Density and elastic constant C13 of crystals of space group I-4m2

Below are the density and elastic constant C13 of 16 crystals of space group I-4m2. None of these numbers are measured. They come from MACE-MPA-0 calculations done in MACE.

```
crystal      density (g/cm³)  C13 (GPa)
In3SbN2                6.385      61.55
LaGeAs                 6.525      52.67
ZrHfTiSiO8             5.505     140.05
FeCoB2                 7.257     163.65
In3As2P                5.079      48.95
SiGeO4                 4.645     116.84
LaFePtGe2              9.478      69.43
ZrHfSi2O8              5.620     140.30
Al3Ga4BiAs6            4.877      52.04
Mg2Cu3O5               4.453     112.32
AlIn2As3               4.863      50.31
GdYSi4                 5.187      74.02
Si2C                   2.897     111.91
Ag3Pd3Sb2             10.142      84.43
Al5As4P                3.389      71.71
TiVO4                  3.877     133.58
```

In this table there is no clear relation between the density and the elastic constant C13. Looking at the density, the range runs from 2.897 g/cm³ for Si2C up to 10.142 g/cm³ for Ag3Pd3Sb2.